### Calculated density of states near the Fermi level and work function of films with (110) faces

Here 19 films with (110) faces are set side by side by their density of states near the Fermi level and work function. Every value was computed with RPBE using SIESTA. These calculations started from structures already relaxed with PBEsol.

```json
[
  {"crystal": "CoRuSi2(110)", "crystal structure": "P4/mmm", "film": "4.1 Å", "DOS within 0.2 eV of the Fermi level (states/eV per atom)": 0.733, "work function (eV)": 4.714},
  {"crystal": "NiIrSi2(110)", "crystal structure": "Pmm2", "film": "8.9 Å", "DOS within 0.2 eV of the Fermi level (states/eV per atom)": 0.324, "work function (eV)": 4.701},
  {"crystal": "Al2CoIr(110)", "crystal structure": "Heusler", "film": "8.3 Å", "DOS within 0.2 eV of the Fermi level (states/eV per atom)": 0.617, "work function (eV)": 4.685},
  {"crystal": "NiSi(110)", "crystal structure": "P2_13", "film": "9.5 Å", "DOS within 0.2 eV of the Fermi level (states/eV per atom)": 0.408, "work function (eV)": 4.599},
  {"crystal": "FeRh(110)", "crystal structure": "CsCl type", "film": "6.3 Å", "DOS within 0.2 eV of the Fermi level (states/eV per atom)": 0.761, "work function (eV)": 4.516},
  {"crystal": "NiRuSi2(110)", "crystal structure": "P4/mmm", "film": "6.2 Å", "DOS within 0.2 eV of the Fermi level (states/eV per atom)": 0.524, "work function (eV)": 4.510},
  {"crystal": "ReMoTe2S2(110)", "crystal structure": "Imm2", "film": "5.0 Å", "DOS within 0.2 eV of the Fermi level (states/eV per atom)": 0.507, "work function (eV)": 4.436},
  {"crystal": "Al2CuRh(110)", "crystal structure": "P4/mmm", "film": "6.3 Å", "DOS within 0.2 eV of the Fermi level (states/eV per atom)": 0.444, "work function (eV)": 4.432},
  {"crystal": "CoMoSi(110)", "crystal structure": "half-Heusler", "film": "5.8 Å", "DOS within 0.2 eV of the Fermi level (states/eV per atom)": 0.591, "work function (eV)": 4.367},
  {"crystal": "PtGe2(110)", "crystal structure": "Pnnm", "film": "12.7 Å", "DOS within 0.2 eV of the Fermi level (states/eV per atom)": 0.343, "work function (eV)": 4.095},
  {"crystal": "WGe2(110)", "crystal structure": "I4/mmm", "film": "9.4 Å", "DOS within 0.2 eV of the Fermi level (states/eV per atom)": 0.618, "work function (eV)": 4.070},
  {"crystal": "FeNi(110)", "crystal structure": "P4/mmm", "film": "8.8 Å", "DOS within 0.2 eV of the Fermi level (states/eV per atom)": 0.819, "work function (eV)": 4.024},
  {"crystal": "ZrSi(110)", "crystal structure": "NiAs type", "film": "9.6 Å", "DOS within 0.2 eV of the Fermi level (states/eV per atom)": 0.381, "work function (eV)": 3.975},
  {"crystal": "Ni(110)", "crystal structure": "fcc", "film": "18.4 Å", "DOS within 0.2 eV of the Fermi level (states/eV per atom)": 1.673, "work function (eV)": 3.809},
  {"crystal": "TaNbC2(110)", "crystal structure": "P4/mmm", "film": "4.4 Å", "DOS within 0.2 eV of the Fermi level (states/eV per atom)": 0.318, "work function (eV)": 3.015},
  {"crystal": "Hf3AlN(110)", "crystal structure": "Cmcm", "film": "12.6 Å", "DOS within 0.2 eV of the Fermi level (states/eV per atom)": 0.714, "work function (eV)": 2.782},
  {"crystal": "CaHfZnIr(110)", "crystal structure": "F-43m", "film": "7.0 Å", "DOS within 0.2 eV of the Fermi level (states/eV per atom)": 0.594, "work function (eV)": 2.553},
  {"crystal": "ScN(110)", "crystal structure": "rock salt", "film": "11.1 Å", "DOS within 0.2 eV of the Fermi level (states/eV per atom)": 0.055, "work function (eV)": 2.549},
  {"crystal": "HfTiNbN3(110)", "crystal structure": "I4mm", "film": "8.7 Å", "DOS within 0.2 eV of the Fermi level (states/eV per atom)": 0.395, "work function (eV)": 2.309}
]
```

The work function spans a range from 2.309 eV for HfTiNbN3(110) up to 4.714 eV for CoRuSi2(110). Knowing the density of states near the Fermi level of a crystal here says little about its work function, as the two do not follow each other in any clear way.